## Computed densities for crystals of two elements

Using VASP at the PBE level, we obtained the densities of 13 crystals of two elements, as listed below. Unlike the other columns, the mean atomic mass is obtained from the formula rather than from the calculations.

```
crystal   structure  mean atomic mass (u)  density (g/cm³)
TiPt           R-3m                   121           12.642
CoPd          P-3m1                    83           10.300
Al3W2          Fmmm                    90            9.534
Ag3Sb    Cu3Au type                   111            9.361
TaAl2        P6_222                    78            7.699
SrCu5        P6/mmm                    68            6.857
Ge2Sn3       P4/mbm                   100            6.726
TiSe      NiAs type                    63            6.096
MnSe      rock salt                    67            5.698
LuAl5        P6/mmm                    52            4.539
Si2Ge3          R3m                    55            4.078
Si3Sn            C2                    51            3.939
BaC8           Fddd                    26            3.459
```

Across the table, mean atomic mass and density broadly rise together. Exceptions do occur. Ag3Sb has a higher mean atomic mass than CoPd (111 u against 83 u), yet its density is lower (9.361 g/cm³ against 10.300 g/cm³). The lower density of Ag3Sb compared with CoPd, despite its heavier atoms, follows from its volume per atom of 19.8 Å³ against 13.3 Å³. As density equals mean atomic mass divided by volume per atom, the larger volume accounts for the difference. Of all entries, TiPt has the highest density (12.642 g/cm³) and BaC8 the lowest (3.459 g/cm³).